# Calculated band gap and formation energy of crystals of space group R3m that contain sulfur

The band gap and formation energy of 9 crystals of space group R3m that contain sulfur appear in the table that follows. They come from calculations with PBE, carried out in CP2K.

| crystal | band gap (eV) | formation energy (eV/atom) |
|---|---|---|
| Mg3PbS4 | 1.49 | -1.102 |
| MgCdSeS | 1.60 | -0.955 |
| Zn5Se2S3 | 1.32 | -0.787 |
| CaSnS3 | 0.33 | -0.749 |
| Cd5Se2S3 | 0.62 | -0.676 |
| FeAgSO | 0.00 | -0.378 |
| GaAuTeS | 0.00 | -0.294 |
| Hg5Se2S3 | 0.00 | -0.181 |
| GaAuSeS | 0.00 | -0.167 |

Consider the crystals that differ only in one element taken from the same group: Zn5Se2S3 1.32 eV, Cd5Se2S3 0.62 eV, Hg5Se2S3 0.00 eV. The band gap drops at each step down the group. As a general tendency, where the band gap is larger, the formation energy is lower. Compare MgCdSeS with Mg3PbS4: MgCdSeS has the larger band gap, 1.60 eV as against 1.49 eV, and yet its formation energy (-0.955 eV/atom) is higher than that of Mg3PbS4 (-1.102 eV/atom).